**Point defects in crystals that contain calcium: computed change in volume per atom and density of states near the Fermi level**

The table lists 12 point defects in crystals that contain calcium. For each, the change in volume per atom and density of states near the Fermi level come from r2SCAN calculations run in VASP 6.6.1.

```
crystal	crystal structure	defect	change in volume (%)	DOS within 0.4 eV of the Fermi level (states/eV per atom)
CaAl2	cubic Laves	25% Zr	-5.443	0.420
CaCu5	P6/mmm	16.7% Ta	-2.325	0.434
CaMg2	P6_3/mmc	Zr-doped, cell of 36 atoms	-2.312	0.652
Ca3InO	Pm-3m	16.7% Na	-0.571	0.466
CaHg	CsCl type	Ga-doped, cell of 32 atoms	-0.409	0.562
CaCdAu2	Heusler	Zn-doped, cell of 32 atoms	-0.069	0.361
CaPt2	cubic Laves	6.25% Au	0.696	0.561
CaPtSi3	I4mm	Sr-doped, cell of 25 atoms	1.079	0.270
Ca2Sc2P2C	P-6m2	25% Ge	1.607	0.202
Ca2Ge2Sn	P4/mbm	12.5% Sb	2.962	0.325
CaSiGe	R3m	25% Sb	3.118	0.329
Ca2Cu6P5	I4/mmm	20% Te	12.141	0.290
```

There is a tendency for the change in volume per atom to be smaller in crystals whose density of states near the Fermi level is higher. Not every pair follows the tendency. Ga-doped CaHg has a higher density of states near the Fermi level than CaAl2 with 25% Zr (0.562 states/eV per atom against 0.420 states/eV per atom), yet its change in volume per atom of −0.409 % is larger than the −5.443 % of CaAl2 with 25% Zr. The density of states near the Fermi level is highest for Zr-doped CaMg2 (0.652 states/eV per atom) and lowest for Ca2Sc2P2C with 25% Ge (0.202 states/eV per atom).